# Computed transverse speed of sound, shear modulus, longitudinal speed of sound and volume per atom of crystals of three elements

We calculate the transverse speed of sound, shear modulus, longitudinal speed of sound and volume per atom of 7 crystals of three elements with LDA, using CP2K 2026.2, and collect the results below.

```
crystal   structure  transverse speed of sound (km/s)  shear modulus (GPa)  longitudinal speed of sound (km/s)  volume per atom (Å³)
Cd2HgS3        P3m1                               1.7                 17.5                                3.87                24.519
GaIn2Sb3      I-4m2                               2.1                 24.8                                3.76                31.709
Sb4TeSe5         Cm                               2.1                 27.8                                3.59                26.653
Al2SbAs      Pmn2_1                               3.0                 36.9                                5.24                25.198
AlGaS3          R3c                               3.6                 47.6                                6.69                17.147
GeSn2C        P-4m2                               2.8                 50.0                                4.84                20.645
ZnSiN2         R-3m                               4.7                130.5                                8.52                 8.363
```

In general, where the longitudinal speed of sound is higher, the volume per atom is smaller. Compare GaIn2Sb3 and Sb4TeSe5. The longitudinal speed of sound of GaIn2Sb3 is higher, 3.76 km/s against 3.59 km/s, yet its volume per atom of 31.709 Å³ is larger than the 26.653 Å³ of Sb4TeSe5.